The table lists the defect formation energy, outward shift of the neighbours and maximum shift of a host atom of 8 point defects in crystals that contain silicon. All values were calculated with PBEsol in VASP.

```
crystal,crystal structure,defect,defect formation energy (eV),mean outward shift of neighbours (Å),max. shift of a host atom (Å)
ZnSiO3,R32,"Si vacancy, cell of 39 atoms",11.3,0.2,0.3
SiPbC2,P3m1,"Si vacancy (site 1 of 2), cell of 31 atoms",6.3,0.2,0.4
Si3SnO8,C2,"O vacancy (site 1 of 4), cell of 23 atoms",5.1,-0.3,0.7
Mg2Si,antifluorite,"Mg-on-Si antisite, cell of 48 atoms",3.0,0.1,0.1
W4Si5Ge3,Pm,"W vacancy (site 4 of 4), cell of 23 atoms",2.3,-0.1,0.2
Si5GeC6,P3m1,"C-on-Ge antisite, cell of 48 atoms",2.2,-0.3,0.3
Si3Ge2Sn2C3,P3m1,"Si-on-Ge antisite (3-fold site), cell of 30 atoms",-0.1,0.0,0.0
Si2GeN4,P2_1/m,"Si-on-Ge antisite, cell of 28 atoms",-2.4,-0.1,0.1
```

The largest maximum shift of a host atom in the table is that of the O vacancy in Si3SnO8. The smallest is that of the Si-on-Ge antisite in Si3Ge2Sn2C3. Crystals with a larger maximum shift of a host atom mostly have a higher defect formation energy as well. This is a tendency, not a strict rule. The O vacancy in Si3SnO8 and the Si vacancy in ZnSiO3 do not fit the tendency. The O vacancy in Si3SnO8 has a larger maximum shift of a host atom (0.7 Å, against 0.3 Å for the Si vacancy in ZnSiO3). Its defect formation energy is lower all the same (5.1 eV, against 11.3 eV). The mean maximum shift of a host atom is 0.1 Å for the 4 crystals that contain germanium. It is 0.4 Å for the others. The defects are neutral. Their energies are for atoms exchanged with the pure elements.